I used UPET with PET-OMat-S to calculate the distance to the site's neighbours and change in volume per atom for 13 point defects in crystals that contain hafnium. The table gives the values I obtained.

| crystal | crystal structure | defect | mean distance to neighbours (Å) | change in volume (%) |
|---|---|---|---|---|
| CaHf2PbO6 | Imm2 | Sr-doped, cell of 40 atoms | 2.58 | 0.8 |
| ZrHfGe2O8 | I-4 | Si-doped, cell of 24 atoms | 1.68 | −1.5 |
| Hf5Si3 | P6_3/mcm | Sn-doped, cell of 48 atoms | 2.98 | 1.1 |
| Hf2MoSiC4 | P3m1 | Sb-doped, cell of 32 atoms | 2.21 | 0.6 |
| Hf2SiSnO8 | I-4m2 | B-doped, cell of 48 atoms | 1.51 | −0.8 |
| Hf2S | Cmcm | Br-doped, −0.75% biaxial strain in the (11-20) plane, cell of 24 atoms | 2.72 | 0.5 |
| Hf2SiGeO8 | I-4 | V-doped, cell of 24 atoms | 2.14 | −2.3 |
| HfN | rock salt | 6.25% Li | 2.26 | −0.8 |
| HfVO4 | Cmmm | Ti-doped, cell of 24 atoms | 1.99 | −2.2 |
| HfNbAlC | P-3m1 | Ti-doped, cell of 32 atoms | 2.15 | −1.1 |
| Zr3HfCN3 | Amm2 | Pb-doped, cell of 32 atoms | 2.51 | 2.9 |
| HfTaC2 | Cm | 16.7% N | 2.29 | −0.6 |
| HfO2 | P2_1/c | 12.5% F | 2.40 | 5.0 |

As far as I can see, the distance to the site's neighbours tends to be larger where the change in volume per atom is larger, with some exceptions. An example that breaks the pattern is B-doped Hf2SiSnO8 compared with V-doped Hf2SiGeO8. Its change in volume per atom (−0.8 %) is larger than that of V-doped Hf2SiGeO8 (−2.3 %), and still its distance to the site's neighbours (1.51 Å) is smaller than the 2.14 Å of V-doped Hf2SiGeO8. I split the table into the 6 crystals that contain oxygen and the rest. The first group has a mean distance to the site's neighbours of 2.05 Å, the second one of 2.45 Å.